## Band gaps in a set of crystals that contain hafnium

The band gaps tabulated here were calculated for 10 crystals that contain hafnium. The calculations used LDA and were run in ABINIT. Each structure had already been relaxed with PBE, and these calculations were performed on the resulting geometries. Of the quantities tabulated, only the mean atomic mass is obtained from the formula rather than calculated.

```json
[
  {"crystal": "Li2HfMoO6 (R3)", "band gap (eV)": 2.456, "mean atomic mass (u)": 38.43},
  {"crystal": "HfTiO4 (P2_1/m)", "band gap (eV)": 3.135, "mean atomic mass (u)": 48.39},
  {"crystal": "HfTiO4 (P-4m2)", "band gap (eV)": 2.332, "mean atomic mass (u)": 48.39},
  {"crystal": "HfGeO4 (P-4m2)", "band gap (eV)": 0.858, "mean atomic mass (u)": 52.52},
  {"crystal": "ZrHfO4 (P2_1/m)", "band gap (eV)": 4.148, "mean atomic mass (u)": 55.62},
  {"crystal": "HfTiPb2O6 (R3m)", "band gap (eV)": 2.597, "mean atomic mass (u)": 73.68},
  {"crystal": "HfN (rock salt)", "band gap (eV)": 0.000, "mean atomic mass (u)": 96.25},
  {"crystal": "HfN (WC type)", "band gap (eV)": 0.000, "mean atomic mass (u)": 96.25},
  {"crystal": "Hf2Pd (I4/mmm)", "band gap (eV)": 0.000, "mean atomic mass (u)": 154.47},
  {"crystal": "Hf2Au (I4/mmm)", "band gap (eV)": 0.000, "mean atomic mass (u)": 184.65}
]
```

Splitting the table, the 6 entries that contain oxygen average 2.588 eV in band gap, compared with 0.000 eV for the others. The band gap and the mean atomic mass broadly move in opposite directions: entries whose band gap is larger mostly have a mean atomic mass that is lower. An exception is ZrHfO4 compared with Li2HfMoO6: although the band gap of ZrHfO4 is larger (4.148 eV against 2.456 eV), its mean atomic mass is higher (55.62 u against 38.43 u). In the same way, although the band gap of HfTiPb2O6 (2.597 eV) is larger than that of HfTiO4 (P-4m2) (2.332 eV), the mean atomic mass of HfTiPb2O6 (73.68 u) is higher than that of HfTiO4 (P-4m2) (48.39 u).